**Maximum atomic spin moment and degree of spin polarisation near the Fermi level of crystals of two elements**

Each of the 15 crystals of two elements in this table has its maximum atomic spin moment and degree of spin polarisation near the Fermi level given, calculated with LDA in VASP. The geometries come from an earlier relaxation with PBEsol, not from the method used for the values.

```
crystal	structure	max. spin moment of an atom (μB)	degree of spin polarisation (%)
AlNi3	Cu3Au type	0.2	25.50
TiAu	WC type	0.2	1.92
Ni2Cu	I4/mmm	0.4	50.84
MnBe3	Cu3Au type	0.8	59.44
Fe2O3	R-3c	0.9	97.44
FeB	Pnma	1.1	77.27
CoCu	R-3m	1.4	62.91
Co3Ru	P-6m2	1.5	14.47
Co7Ru	P4/mmm	1.6	21.36
FeCo	R-3m	1.7	15.94
MnFe	P4/nmm	2.0	41.97
Mn3Ga	I4/mmm	2.3	41.19
FePt	P4/mmm	2.8	23.73
FePd	NiAs type	2.8	61.14
MnPd	CsCl type	3.7	60.59
```

Sorting by degree of spin polarisation near the Fermi level does not bring the maximum atomic spin moment into any clear order. The degree of spin polarisation near the Fermi level of MnBe3 is 59.44 %, that of MnPd 60.59 %, close to each other. Yet the maximum atomic spin moment is 0.8 μB for MnBe3 and 3.7 μB for MnPd.